**Computed band gaps for a set of crystals that contain gallium**

For 9 crystals that contain gallium, the band gaps were calculated with PBE, using GPAW. The table collects the results. The geometries are those obtained by relaxing each crystal with PBEsol. No calculation enters the mean atomic mass, which is fixed by the formula of each crystal.

| crystal | mean atomic mass (u) | band gap (eV) |
|---|---|---|
| GaPt2Sb (Pmn2_1) | 145.4 | 0.00 |
| GaInSb2 (P-4m2) | 107.0 | 0.00 |
| AlGaAu (half-Heusler) | 97.9 | 0.00 |
| Ba2Ga2HgO6 (R-3m) | 64.6 | 0.82 |
| GaInP2 (P3m1) | 61.6 | 0.72 |
| Al2GaAs3 (Cc) | 58.1 | 1.46 |
| YGa3N4 (Pmmm) | 44.3 | 0.00 |
| Al3GaAsP3 (R3m) | 39.8 | 1.40 |
| ScGaN2 (I4_1/amd) | 35.7 | 1.54 |

In general, the band gap is smaller where the mean atomic mass is higher, though not in every case. Ba2Ga2HgO6 and YGa3N4 go against the tendency. With 64.6 u against 44.3 u, the mean atomic mass of Ba2Ga2HgO6 is higher, while its band gap, 0.82 eV, is larger than that of YGa3N4, 0.00 eV.